**Crystals that contain tantalum: elastic constant C11 and Debye temperature**

The table lists the elastic constant C11 and Debye temperature of 7 crystals that contain tantalum, calculated with HSE06 in VASP.

| crystal | structure | C11 (GPa) | elastic Debye temperature (K) |
|---|---|---|---|
| TaIrGe | half-Heusler | 312.07 | 330 |
| TaIrSn | half-Heusler | 312.27 | 314 |
| TaIrSi | half-Heusler | 337.58 | 361 |
| TaAgO3 | cubic perovskite | 467.93 | 492 |
| KTaO3 | cubic perovskite | 469.94 | 627 |
| NaTaO3 | cubic perovskite | 494.53 | 613 |
| LiTaO3 | cubic perovskite | 501.39 | 612 |

The highest elastic constant C11 is found for LiTaO3 and the lowest for TaIrGe, with 501.39 GPa and 312.07 GPa. Where the elastic constant C11 is higher, the Debye temperature is usually higher as well. LiTaO3 has a higher elastic constant C11 than KTaO3 (501.39 GPa against 469.94 GPa). Its Debye temperature, at 612 K, is nevertheless lower than the 627 K of KTaO3.